## Longitudinal speed of sound, elastic constant C12, elastic constant C44 and elastic constant C11 for a set of crystals that contain silicon

The table below lists the longitudinal speed of sound, elastic constant C12, elastic constant C44 and elastic constant C11 of 9 crystals that contain silicon, all calculated with MACE-MPA-0 in MACE 0.3.16.

```
crystal          structure  longitudinal speed of sound (km/s)  C12 (GPa)  C44 (GPa)  C11 (GPa)
HfCoSi2Ge2             R3m                                 5.1       83.9         83      162.5
Cd4SiSnO8            F-43m                                 5.1      102.5         37      166.5
ScAgSi               P-62m                                 5.7       49.7         77      172.0
Pd2Si         antifluorite                                 4.8      104.1         41      203.8
Ni5Ru2Si2Ge2          P3m1                                 5.2      179.6         24      274.5
Zn2SiSnO6              R-3                                 5.9      148.7         14      285.6
ZnCdSi2O6               R3                                 5.9      132.3         27      337.2
HfNbSi2O8            I-4m2                                 7.5       77.5         94      346.1
Si5CN8                R-3m                                11.7      153.9        138      623.8
```

There is a general tendency in the table for the elastic constant C11 to increase as the longitudinal speed of sound increases. You can see an exception in HfCoSi2Ge2 and Pd2Si: HfCoSi2Ge2 has the higher longitudinal speed of sound of the two, 5.1 km/s compared with 4.8 km/s, and still its elastic constant C11 (162.5 GPa) is lower than that of Pd2Si (203.8 GPa). The longitudinal speed of sound is highest for Si5CN8, at 11.7 km/s, and lowest for Pd2Si, at 4.8 km/s.